MACE was used with MACE-MPA-0 to calculate the volume per atom and density of 14 crystals that contain sulfur. The table gives the results. Unlike the other columns, the mean atomic mass is fixed by the formula. It was not calculated.

| crystal | structure | volume per atom (Å³) | mean atomic mass (u) | density (g/cm³) |
|---|---|---|---|---|
| SrCaTeS | R3m | 30.15 | 71.8 | 3.957 |
| Hg6PbS7 | R3m | 28.29 | 116.8 | 6.855 |
| Zr2InS3 | P-3m1 | 21.32 | 65.6 | 5.108 |
| Ga2Ag2SeS3 | P1 | 23.57 | 66.3 | 4.671 |
| Pb4TeS3 | C2/m | 29.25 | 131.6 | 7.471 |
| Ga4TeSeS2 | Amm2 | 24.58 | 68.7 | 4.641 |
| Ga3CuP2S2 | P-4m2 | 20.09 | 49.8 | 4.121 |
| SnPb4S5 | R-3m | 26.78 | 110.8 | 6.869 |
| KNbAg2S4 | I-42m | 26.57 | 59.5 | 3.719 |
| Zn6TeS5 | P3m1 | 21.61 | 56.7 | 4.355 |
| Pb4Te2SeS | P2/m | 32.03 | 149.4 | 7.743 |
| In6GeS | P-6m2 | 31.02 | 99.2 | 5.310 |
| MgCu2SnS4 | I-4 | 21.13 | 49.8 | 3.914 |
| MgZn3S4 | P3m1 | 20.98 | 43.6 | 3.450 |

- Crystals with a larger volume per atom mostly have a higher mean atomic mass as well.
- Check SrCaTeS and Hg6PbS7 for yourself. SrCaTeS has the larger volume per atom (30.15 Å³, against 28.29 Å³ for Hg6PbS7), yet its mean atomic mass (71.8 u) is lower than that of Hg6PbS7 (116.8 u).
- KNbAg2S4 and Ga2Ag2SeS3 form another exception. KNbAg2S4 has the larger volume per atom, 26.57 Å³ against 23.57 Å³. Its mean atomic mass is nonetheless lower, 59.5 u against 66.3 u.